The minimum direct gaps shown here for 19 crystals that contain caesium come from LDA calculations run in Elk. The structures used here come from an earlier relaxation with PBE. The mean atomic mass is taken from the formula rather than from the calculations.

```
crystal              structure  minimum direct gap (eV)  mean atomic mass (u)
CsMgF3        cubic perovskite                      6.4                    43
CsCuF2                    R-3m                      0.3                    59
CsCdF3        cubic perovskite                      3.9                    60
Cs2SnCl6                 Fm-3m                      2.4                    66
CsRbClF                   P4mm                      4.5                    68
CsAgF2                    R-3m                      1.8                    70
CsNaHI                    P4mm                      3.1                    71
CsRbHf2Cu2N4             I-42m                      0.7                    76
CsHgF3        cubic perovskite                      2.2                    78
CsPbF3        cubic perovskite                      2.8                    79
CsAuF2                    R-3m                      0.3                    92
CsRbICl                   P4mm                      3.7                    95
Cs2BrCl                   R-3m                      4.0                    95
Cs3Br2Cl                 P-6m2                      4.0                    99
CsBr                 rock salt                      3.9                   106
CsSnI2Cl                  Pmmm                      1.7                   108
Cs3IBr2                  P-6m2                      3.4                   114
Cs2IBr                    R-3m                      3.5                   118
Cs2IBr                  P4/mmm                      3.4                   118
```

Knowing the minimum direct gap of a crystal here doesn't tell you much about its mean atomic mass. The series CsCuF2 0.3 eV, CsAgF2 1.8 eV, CsAuF2 0.3 eV swaps one element for the next one down its group, and the minimum direct gap goes up at some steps and down at others.

Some of these crystals exist only on paper, and calculations of this kind can't say whether all of them can be made.